The table below lists the Poisson's ratio, Young's modulus and band gap of 14 crystals that contain beryllium, as calculated with PBE in Quantum ESPRESSO. No calculation was needed for the mean atomic mass, which was derived from the formula of each crystal.

```json
[
  {"crystal": "BeAlNi2 (Heusler)", "Poisson's ratio": 0.360, "Young's modulus (GPa)": 140.1, "mean atomic mass (u)": 38.3, "band gap (eV)": 0.0},
  {"crystal": "BeCd2SeS2 (P3m1)", "Poisson's ratio": 0.335, "Young's modulus (GPa)": 56.5, "mean atomic mass (u)": 62.8, "band gap (eV)": 1.5},
  {"crystal": "NaBeAs (half-Heusler)", "Poisson's ratio": 0.318, "Young's modulus (GPa)": 61.8, "mean atomic mass (u)": 35.6, "band gap (eV)": 1.6},
  {"crystal": "ZnBeCdS3 (P3m1)", "Poisson's ratio": 0.315, "Young's modulus (GPa)": 74.0, "mean atomic mass (u)": 47.2, "band gap (eV)": 1.7},
  {"crystal": "ZnBe2CdTeSe3 (Pmm2)", "Poisson's ratio": 0.281, "Young's modulus (GPa)": 74.8, "mean atomic mass (u)": 70.0, "band gap (eV)": 0.9},
  {"crystal": "TiBeCo2 (Heusler)", "Poisson's ratio": 0.266, "Young's modulus (GPa)": 270.4, "mean atomic mass (u)": 43.7, "band gap (eV)": 0.0},
  {"crystal": "LiBeAs (P4/nmm)", "Poisson's ratio": 0.242, "Young's modulus (GPa)": 84.3, "mean atomic mass (u)": 30.3, "band gap (eV)": 1.0},
  {"crystal": "BeS (wurtzite)", "Poisson's ratio": 0.216, "Young's modulus (GPa)": 159.0, "mean atomic mass (u)": 20.5, "band gap (eV)": 3.7},
  {"crystal": "BeSe (zinc blende)", "Poisson's ratio": 0.214, "Young's modulus (GPa)": 129.7, "mean atomic mass (u)": 44.0, "band gap (eV)": 2.7},
  {"crystal": "BeS (zinc blende)", "Poisson's ratio": 0.211, "Young's modulus (GPa)": 161.3, "mean atomic mass (u)": 20.5, "band gap (eV)": 3.1},
  {"crystal": "BeO (wurtzite)", "Poisson's ratio": 0.207, "Young's modulus (GPa)": 370.7, "mean atomic mass (u)": 12.5, "band gap (eV)": 7.5},
  {"crystal": "BePdF6 (R-3)", "Poisson's ratio": 0.204, "Young's modulus (GPa)": 99.9, "mean atomic mass (u)": 28.7, "band gap (eV)": 1.4},
  {"crystal": "Be5Au (F-43m)", "Poisson's ratio": 0.170, "Young's modulus (GPa)": 280.5, "mean atomic mass (u)": 40.3, "band gap (eV)": 0.0},
  {"crystal": "Be5Pd (F-43m)", "Poisson's ratio": 0.162, "Young's modulus (GPa)": 302.2, "mean atomic mass (u)": 25.2, "band gap (eV)": 0.0}
]
```

No crystal in the table exceeded BeO in Young's modulus (370.7 GPa), and none fell below BeCd2SeS2 (56.5 GPa). On the whole, where the Poisson's ratio was higher, the Young's modulus was lower. This tendency did not hold for TiBeCo2 and BePdF6. Although TiBeCo2 had the higher Poisson's ratio (0.266 against 0.204), its Young's modulus of 270.4 GPa was higher than the 99.9 GPa of BePdF6. A further exception was BeAlNi2: its Poisson's ratio of 0.360 was higher than that of ZnBe2CdTeSe3 (0.281), yet its Young's modulus (140.1 GPa) was higher than the 74.8 GPa found for ZnBe2CdTeSe3.